The density of states near the Fermi level and Fermi velocity of crystals of space group P-6m2

The table lists the density of states near the Fermi level and Fermi velocity of 9 crystals of space group P-6m2, calculated with PBE in ABINIT. The column of mean atomic mass is derived from the formula alone.

\begin{tabular}{lrrr}
\hline
crystal & mean atomic mass (u) & DOS within 0.2 eV of the Fermi level (states/eV per atom) & mean Fermi velocity (×10⁵ m/s) \\
\hline
Al3Ag & 47.2 & 0.3 & 10.61 \\
In3Ag & 113.1 & 0.4 & 9.88 \\
AgSn3 & 116.0 & 0.5 & 9.53 \\
TiMoSi2 & 50.0 & 0.5 & 3.94 \\
TiNbSi2 & 49.2 & 0.5 & 5.62 \\
HfTaC2 & 95.9 & 0.5 & 4.13 \\
OsBC & 71.0 & 0.7 & 5.33 \\
Ru3Mo & 99.8 & 1.0 & 4.67 \\
CoNiRu2 & 79.9 & 1.1 & 3.36 \\
\hline
\end{tabular}

Crystals with a higher Fermi velocity tend to have a lower density of states near the Fermi level. Compared with TiMoSi2, OsBC has a higher Fermi velocity, 5.33 ×10⁵ m/s against 3.94 ×10⁵ m/s, and nevertheless a higher density of states near the Fermi level, 0.7 states/eV per atom against 0.5 states/eV per atom.